This table lists the mean nearest-neighbour distance, maximum zone-centre phonon frequency without LO shift, minimum optical phonon frequency and formation energy of 9 crystals that contain lead. All values were calculated with PET-OMAD-S in UPET 0.3.1.

| crystal | structure | mean nearest-neighbour distance (Å) | max. phonon at Γ, no LO shift (cm⁻¹) | min. optical phonon at Γ (cm⁻¹) | formation energy (eV/atom) |
|---|---|---|---|---|---|
| HgPbTeS | Pmm2 | 2.730 | 239 | 34.3 | -0.21 |
| Si5Ge5PbC | Cm | 2.254 | 765 | 57.4 | 0.17 |
| LiLaPbP2 | Pmmm | 2.683 | 342 | -54.4 | -0.71 |
| Pb2Se3S | Fmm2 | 2.581 | 352 | -52.9 | -0.31 |
| RhPbBi | Ima2 | 2.902 | 160 | 56.7 | -0.12 |
| Si5Ge6Pb | C2 | 2.418 | 391 | 50.8 | 0.09 |
| Pb10SeS9 | C2/m | 2.942 | 217 | 23.5 | -0.55 |
| Mg2PbPBr3 | P4/mmm | 2.828 | 220 | 14.6 | -0.90 |
| GePb3C2 | Cmc2_1 | 2.381 | 518 | -26.4 | 1.19 |

Of the crystals listed, Pb10SeS9 has the largest mean nearest-neighbour distance (2.942 Å) and Si5Ge5PbC the smallest (2.254 Å). The mean nearest-neighbour distance and the maximum zone-centre phonon frequency without LO shift mostly move in opposite directions: a larger mean nearest-neighbour distance usually comes with a lower maximum zone-centre phonon frequency without LO shift. Pb10SeS9 and RhPbBi go against this tendency. Pb10SeS9 has the larger mean nearest-neighbour distance of the two (2.942 Å against 2.902 Å), yet its maximum zone-centre phonon frequency without LO shift (217 cm⁻¹) is higher than that of RhPbBi (160 cm⁻¹). The phonon frequencies below follow the usual convention: a negative number denotes an imaginary frequency. Any structure with one is not stable in the form shown.